Below you'll find formation energy and effective hole mass for 7 crystals of space group R-3m. These are calculated values (PBE, run in GPAW).

```
crystal  formation energy (eV/atom)  hole mass (mₑ)
InBN2                        0.9556             0.5
Zr5SnN8                     −1.1798             0.6
SrCaO2                      −2.7888             0.9
SiGe5N8                     −0.0741             0.8
SrPbSe2                     −1.2968             0.4
K2HCl                       −1.0859             5.0
LiAgCl2                     −1.1306             1.1
```

I don't see any clear relation between the formation energy and the effective hole mass in this table. At the top end for formation energy is InBN2 with 0.9556 eV/atom. At the bottom is SrCaO2 with −2.7888 eV/atom.